**Calculated layer spacing, density of states near the Fermi level and mean nearest-neighbour distance for sheets that contain tellurium**

This entry records layer spacing, density of states near the Fermi level and mean nearest-neighbour distance of 10 sheets that contain tellurium. The values were calculated with rVV10, using the unnamed plane-wave code.

```
crystal                    form  layer spacing (Å)  DOS within 0.2 eV of the Fermi level (states/eV per atom)  mean nearest-neighbour distance (Å)
ZrHfTeS3               2 layers             6.2926                                                       0.12                               2.6254
Hf2Te3S                2 layers             6.9787                                                       0.20                               2.7270
Ga2GeTe4               2 layers            13.5691                                                       0.30                               2.8332
SnPbTeSe2              3 layers             9.8292                                                       0.43                               2.9296
CuTe                   4 layers             7.1266                                                       0.43                               2.6326
SiSnTe                 2 layers            10.8788                                                       0.48                               2.9609
NbWTe4                 3 layers             7.0059                                                       0.55                               2.7779
CrTe2                  2 layers             6.2322                                                       0.63                               2.7239
GaGeSbTe4  parallel, Te over Te            14.7593                                                       0.68                               2.9080
TaTeS                  2 layers             6.6162                                                       0.98                               2.6134
```

In density of states near the Fermi level, the table spanned 0.12 states/eV per atom (ZrHfTeS3) to 0.98 states/eV per atom (TaTeS). Sorting by layer spacing gave no clear order in density of states near the Fermi level. With a layer spacing of 6.9787 Å, Hf2Te3S was close to NbWTe4 at 7.0059 Å. In density of states near the Fermi level, however, the two stood apart, at 0.20 states/eV per atom and 0.55 states/eV per atom.